## Outward shift of the neighbours, defect formation energy and maximum shift of a host atom of aluminium vacancies in crystals that contain copper

The outward shift of the neighbours, defect formation energy and maximum shift of a host atom of 9 aluminium vacancies in crystals that contain copper were calculated with PET-OMat-S, using UPET 0.3.1, and are given in the table.

```json
[
  {"crystal": "Al8CdCu3", "crystal structure": "Cmmm", "defect": "Al vacancy (next to 6 Al, 1 Cd and 3 Cu), cell of 23 atoms", "mean outward shift of neighbours (Å)": -0.221, "defect formation energy (eV)": 0.8, "max. shift of a host atom (Å)": 2.2},
  {"crystal": "Al4CuPt", "crystal structure": "R-3m", "defect": "Al vacancy (10-fold site), cell of 23 atoms", "mean outward shift of neighbours (Å)": 0.003, "defect formation energy (eV)": 2.2, "max. shift of a host atom (Å)": 0.1},
  {"crystal": "AlInCu2Se4", "crystal structure": "P-3m1", "defect": "Al vacancy, cell of 31 atoms", "mean outward shift of neighbours (Å)": 0.140, "defect formation energy (eV)": 3.5, "max. shift of a host atom (Å)": 0.7},
  {"crystal": "AlCu3", "crystal structure": "Cu3Au type", "defect": "Al vacancy, cell of 31 atoms", "mean outward shift of neighbours (Å)": -0.033, "defect formation energy (eV)": 1.0, "max. shift of a host atom (Å)": 0.0},
  {"crystal": "Al6CuPt2", "crystal structure": "P-3m1", "defect": "Al vacancy (next to 6 Al and 4 Pt), cell of 35 atoms", "mean outward shift of neighbours (Å)": -0.010, "defect formation energy (eV)": 2.3, "max. shift of a host atom (Å)": 0.0},
  {"crystal": "Al2Ni3Cu3", "crystal structure": "P-4m2", "defect": "Al vacancy, cell of 31 atoms", "mean outward shift of neighbours (Å)": -0.037, "defect formation energy (eV)": 2.8, "max. shift of a host atom (Å)": 0.1},
  {"crystal": "Al3CuPt", "crystal structure": "P3m1", "defect": "Al vacancy (next to 6 Al, 3 Cu and 2 Pt), +2% biaxial strain in the (0001) plane, cell of 44 atoms", "mean outward shift of neighbours (Å)": -0.025, "defect formation energy (eV)": 1.7, "max. shift of a host atom (Å)": 0.1},
  {"crystal": "MgAl2Cu", "crystal structure": "Cmcm", "defect": "Al vacancy, cell of 31 atoms", "mean outward shift of neighbours (Å)": -0.028, "defect formation energy (eV)": 1.4, "max. shift of a host atom (Å)": 0.2},
  {"crystal": "Al3Cu2", "crystal structure": "P-3m1", "defect": "Al vacancy (6-fold site), cell of 44 atoms", "mean outward shift of neighbours (Å)": -0.092, "defect formation energy (eV)": 0.4, "max. shift of a host atom (Å)": 0.1}
]
```

A higher defect formation energy generally goes with a larger outward shift of the neighbours here, though not in every case. One exception: the defect formation energy of the Al vacancy in Al2Ni3Cu3 is higher than that of the Al vacancy in Al3CuPt, 2.8 eV against 1.7 eV, yet its outward shift of the neighbours, -0.037 Å, is smaller than -0.025 Å. Of all entries, the Al vacancy in AlInCu2Se4 has the highest defect formation energy, 3.5 eV, and the Al vacancy in Al3Cu2 the lowest defect formation energy, 0.4 eV. All defects are neutral, with energies referred to atoms exchanged with the pure elements.